Calculated mean nearest-neighbour distance, shear modulus, elastic constant C12 and elastic constant C11 of 6 crystals that contain lanthanum. Method PBE+D4, program CP2K 2026.2.

| crystal | structure | mean nearest-neighbour distance (Å) | shear modulus (GPa) | C12 (GPa) | C11 (GPa) |
|---|---|---|---|---|---|
| LaBi | rock salt | 3.2980 | 29.21 | 12 | 134.86 |
| LaSb | rock salt | 3.2425 | 32.11 | 12 | 146.92 |
| LaAs | rock salt | 3.0729 | 43.95 | 20 | 170.62 |
| LaP | rock salt | 3.0046 | 47.80 | 26 | 181.85 |
| La2Se2S | P-6m2 | 2.9007 | 9.92 | 69 | 75.47 |
| LaN | rock salt | 2.6432 | 74.03 | 78 | 224.85 |

Crystals with a larger mean nearest-neighbour distance mostly have a lower elastic constant C12.